## A table of outward shift of the neighbours and gap between filled and empty levels for point defects in crystals that contain sulfur

This table collects calculated values for 8 point defects in crystals that contain sulfur. The properties shown are outward shift of the neighbours and gap between filled and empty levels, and every value comes from GFN1-xTB calculations in tblite.

```
crystal,crystal structure,defect,mean outward shift of neighbours (Å),gap between filled and empty levels (eV)
WMoSe2S2,P3m1,"Mo-on-W antisite, cell of 24 atoms",0.028,1.16
W3MoSe5S3,P3m1,"S-on-Se antisite (site 2 of 5), cell of 36 atoms",-0.031,1.04
W2Se3S,P-6m2,"Se-on-S antisite, cell of 36 atoms",0.036,0.92
W3MoSe2S6,Cm,"S vacancy (site 5 of 6), cell of 35 atoms",-0.084,0.80
WMoS4,–,"S-on-Mo antisite, sheet, cell of 36 atoms",-0.002,0.52
W3MoS8,Imm2,"S-on-W antisite (site 2 of 2), cell of 24 atoms",-0.009,0.16
TiSeS,–,"Se-on-S antisite, sheet, cell of 36 atoms",0.009,0.06
W4Se3S5,P3m1,"Se-on-W antisite (site 3 of 4), cell of 36 atoms",0.047,0.00
```

The crystal with the largest outward shift of the neighbours is the Se-on-W antisite in W4Se3S5 (0.047 Å), and the one with the smallest outward shift of the neighbours is the S vacancy in W3MoSe2S6 (−0.084 Å). Sorting the crystals by outward shift of the neighbours does not bring any order into the gap between filled and empty levels. In this table, the two properties are not clearly related. It helps to compare groups. Among the 5 crystals that contain molybdenum, the outward shift of the neighbours averages −0.020 Å, whereas the remaining crystals average 0.031 Å.